Density of states near the Fermi level and Fermi velocity across crystals that contain titanium

Here are 11 crystals that contain titanium with their density of states near the Fermi level and Fermi velocity. The values come from WC calculations run in FLEUR. The crystal structures were relaxed beforehand with a different method, PBE. The mean atomic mass is taken from the formula, not from any of the calculations.

| crystal | mean atomic mass (u) | DOS within 0.2 eV of the Fermi level (states/eV per atom) | mean Fermi velocity (×10⁵ m/s) |
|---|---|---|---|
| TiAg (WC type) | 77.9 | 1.402 | 2.5 |
| TiAl2Ir (I4/mmm) | 73.5 | 0.808 | 2.7 |
| HfTiCN (P3m1) | 63.1 | 0.402 | 4.0 |
| TiNi (WC type) | 53.3 | 1.459 | 2.0 |
| TiV (WC type) | 49.4 | 1.820 | 2.4 |
| Ti2SiGe (P4/mmm) | 49.1 | 0.613 | 3.8 |
| Ti2SiGe (C2/m) | 49.1 | 0.544 | 3.4 |
| Ti2AlGa (Pmmm) | 48.1 | 0.840 | 3.3 |
| TiAl (P-3m1) | 37.4 | 0.776 | 3.6 |
| TiAl (WC type) | 37.4 | 1.259 | 2.9 |
| Ti2NCl (P-6m2) | 36.3 | 0.504 | 2.6 |

Of all the crystals listed, HfTiCN has the highest Fermi velocity and TiNi the lowest Fermi velocity: 4.0 ×10⁵ m/s and 2.0 ×10⁵ m/s, respectively. Broadly, the crystals with a higher density of states near the Fermi level are the ones with a lower Fermi velocity, though there are exceptions. Ti2AlGa doesn't fit that tendency. Its density of states near the Fermi level is higher than that of Ti2NCl (0.840 states/eV per atom against 0.504 states/eV per atom), yet its Fermi velocity is higher (3.3 ×10⁵ m/s against 2.6 ×10⁵ m/s).